# Crystals that contain cadmium, calculated band gaps

In the table below, 19 crystals that contain cadmium are listed together with their band gaps, which were calculated with HSE06@PBE using GPAW. Prior to these calculations, all structures were relaxed with PBEsol. It should be noted that the mean atomic mass is taken from the formula rather than from the calculations.

| crystal | mean atomic mass (u) | band gap (eV) |
|---|---|---|
| HfCdO3 (Cm) | 67.78 | 3.7 |
| MgCdTe2 (R3m) | 97.98 | 2.1 |
| Mg2ZnCdSe4 (Pm) | 67.79 | 2.4 |
| Mg2ZnCdO4 (C2) | 36.30 | 3.5 |
| Mg3CdTe4 (Amm2) | 86.97 | 2.6 |
| MgCdSn2O6 (Pmn2_1) | 47.01 | 3.1 |
| Cd4HgSe5 (Imm2) | 104.51 | 1.0 |
| CdHg5Te6 (P1) | 156.75 | 0.7 |
| Ca2Mg3CdSb4 (Cm) | 75.25 | 1.2 |
| CdO2 (Pa-3) | 48.14 | 3.0 |
| Cd4Sn2Te3Se3 (P3m1) | 108.90 | 1.0 |
| CdS (zinc blende) | 72.23 | 2.0 |
| Li2CdGeO4 (Pmn2_1) | 32.86 | 4.2 |
| Mg7ZnCd2Te10 (Pm) | 86.82 | 2.3 |
| Cd4Hg2SeS5 (P3m1) | 90.84 | 1.1 |
| CdHgS2 (R3m) | 94.28 | 1.1 |
| Be3CdO4 (Pm) | 25.43 | 3.4 |
| Be5CdSe6 (P3m1) | 52.61 | 2.4 |
| Cd4HgS5 (Cm) | 81.05 | 1.6 |

The smallest band gap is obtained for CdHg5Te6, with 0.7 eV, and the largest for Li2CdGeO4, with 4.2 eV. A higher mean atomic mass tends to go with a smaller band gap in this table. An exception is found in Mg3CdTe4 and CdS: Mg3CdTe4 has the higher mean atomic mass of the two (86.97 u against 72.23 u), yet its band gap is larger than that of CdS (2.6 eV against 2.0 eV). Similarly, the tendency is not reproduced in the comparison of HfCdO3 with MgCdSn2O6. Of the two, HfCdO3 has the higher mean atomic mass (67.78 u, compared with 47.01 u for MgCdSn2O6), while its band gap (3.7 eV) is larger than that of MgCdSn2O6 (3.1 eV). Taken together, the 6 crystals that contain oxygen give a mean band gap of 3.5 eV, the remaining ones a mean of 1.7 eV.